Computed Fermi velocity, degree of spin polarisation near the Fermi level and maximum atomic spin moment across crystals that contain iron

For 20 crystals that contain iron, the table gives Fermi velocity, degree of spin polarisation near the Fermi level and maximum atomic spin moment. The values come from r2SCAN calculations that I run in VASP. The structures come from an earlier relaxation with PBE, not with the method used here. The mean atomic mass is not a calculated result. It follows from the formula alone.

| crystal | structure | mean Fermi velocity (×10⁵ m/s) | mean atomic mass (u) | degree of spin polarisation (%) | max. spin moment of an atom (μB) |
|---|---|---|---|---|---|
| Fe2Pt | CdI2 type | 3.924 | 102 | 60.22 | 3.0 |
| FeNi2Rh | P3m1 | 2.831 | 69 | 68.17 | 3.0 |
| FeCoNi | P3m1 | 2.994 | 58 | 72.41 | 2.8 |
| FeNi2Mo | P4/mmm | 3.954 | 67 | 12.96 | 3.0 |
| AlFe2W | Heusler | 1.943 | 81 | 92.51 | 0.7 |
| FeRu | Cmmm | 4.456 | 78 | 18.10 | 3.1 |
| FeNiAuPt | Pmmm | 3.152 | 127 | 68.11 | 3.4 |
| Fe2NiPt | Cmmm | 4.671 | 91 | 55.01 | 3.1 |
| FeCoNi2 | P4mm | 3.673 | 58 | 65.27 | 2.9 |
| Fe2PdPt | P4mm | 4.667 | 103 | 42.99 | 3.2 |
| FeCo3 | Pmm2 | 2.423 | 58 | 74.67 | 2.8 |
| Zn2FePd | P4/mmm | 5.813 | 73 | 36.99 | 2.8 |
| FeRu | CsCl type | 3.232 | 78 | 64.35 | 3.1 |
| FeNi | P4/nmm | 3.394 | 57 | 65.90 | 2.8 |
| FeNi2Pt | P3m1 | 3.762 | 92 | 61.94 | 3.0 |
| FePt2Ir | Heusler | 3.321 | 160 | 7.63 | 3.3 |
| GaFe2Co | Heusler | 4.238 | 60 | 56.48 | 2.7 |
| MgFeCo2 | Heusler | 2.697 | 50 | 66.63 | 2.9 |
| FeB | Cmcm | 3.811 | 33 | 48.43 | 2.0 |
| FePdPt | P3m1 | 5.049 | 119 | 54.10 | 3.3 |

Crystals with a higher degree of spin polarisation near the Fermi level mostly have a lower Fermi velocity, though not without exception. Compare Fe2NiPt with FePt2Ir. The degree of spin polarisation near the Fermi level is 55.01 % for Fe2NiPt and 7.63 % for FePt2Ir. The Fermi velocity is 4.671 ×10⁵ m/s and 3.321 ×10⁵ m/s. So Fe2NiPt has the higher degree of spin polarisation near the Fermi level and yet the higher Fermi velocity. I find the same kind of exception when I compare FePdPt with FeNi2Mo. With 54.10 % against 12.96 %, FePdPt has the higher degree of spin polarisation near the Fermi level, and still its Fermi velocity is higher: 5.049 ×10⁵ m/s, where FeNi2Mo gives 3.954 ×10⁵ m/s. Zn2FePd has the highest Fermi velocity in the table, 5.813 ×10⁵ m/s, and AlFe2W the lowest, 1.943 ×10⁵ m/s.